We calculated the formation energy, mean nearest-neighbour distance and band gap of 10 crystals that contain barium with PBE, using VASP 6.6.1, and the results are collected in the following table. The mean atomic mass was obtained from the formula and not from the calculations.

```
crystal      structure  formation energy (eV/atom)  mean atomic mass (u)  mean nearest-neighbour distance (Å)  band gap (eV)
BaCaTiNbO6        P4mm                       -2.97                  41.4                                 2.14           0.00
BaZrNi8Sn2        Cmmm                       -0.15                  78.0                                 2.55           0.00
BaCaTi2O6         Cmcm                       -3.10                  36.9                                 2.11           1.90
BaSb2             Pa-3                       -0.25                 127.0                                 2.98           0.00
Ba2Sn2SO5         Pmmm                       -1.82                  62.4                                 2.28           0.00
BaSrBi            Imm2                       -0.76                 144.6                                 3.54           0.00
BaSrO2          P4/mmm                       -2.56                  64.2                                 2.71           2.26
Ba3Sr2Bi3        P-4m2                       -0.65                 151.8                                 3.60           0.00
Ba2ZnBiAs         Ima2                       -0.84                 124.8                                 2.97           0.42
BaSr3Hf4O12      Im-3m                       -3.38                  65.3                                 2.25           3.70
```

- The mean nearest-neighbour distance ranges from 2.11 Å for BaCaTi2O6 to 3.60 Å for Ba3Sr2Bi3.
- There is a tendency for the mean nearest-neighbour distance to increase along with the mean atomic mass: crystals with a higher mean atomic mass mostly have a larger mean nearest-neighbour distance.
- Not all crystals follow this pattern. The mean atomic mass is higher for BaZrNi8Sn2 (78.0 u) than for BaSrO2 (64.2 u), whereas the mean nearest-neighbour distance of BaZrNi8Sn2 (2.55 Å) is smaller than that of BaSrO2 (2.71 Å).